This table lists minimum optical phonon frequency and Young's modulus for 19 crystals of space group P-3m1. All values were calculated with PBEsol in Quantum ESPRESSO 7.5.

| crystal | min. optical phonon at Γ (cm⁻¹) | Young's modulus (GPa) |
|---|---|---|
| CaAl2C2 | 202 | 263 |
| SrAl2C2 | 144 | 245 |
| ScAl2InO6 | 109 | 251 |
| YAl2InO6 | 100 | 228 |
| Y2InN3 | 95 | 241 |
| BaAl2C2 | 93 | 200 |
| Sr3SeS2 | 85 | 81 |
| TaNbC2 | 83 | 434 |
| SrCa2N2 | 81 | 80 |
| Y3Sc2InN6 | 76 | 290 |
| SrCa2Sb2 | 74 | 44 |
| SrCa2Te3 | 69 | 60 |
| SrAg2S2 | 66 | 71 |
| SrZn2As2 | 61 | 86 |
| Ba2CaF6 | 61 | 65 |
| CdPb2Se3 | 51 | 64 |
| Rb3BrCl2 | 50 | 20 |
| SrAg2Se2 | 50 | 47 |
| Cs3BrCl2 | 39 | 25 |

- The minimum optical phonon frequency ranges from 39 cm⁻¹ for Cs3BrCl2 to 202 cm⁻¹ for CaAl2C2.
- Crystals with a higher Young's modulus mostly have a higher minimum optical phonon frequency as well.
- Y3Sc2InN6 and YAl2InO6 are one exception to this. The Young's modulus of Y3Sc2InN6 is higher (290 GPa against 228 GPa). Its minimum optical phonon frequency is lower (76 cm⁻¹ against 100 cm⁻¹).

The data do not establish that all of these crystals can be made. A number of them have only been calculated.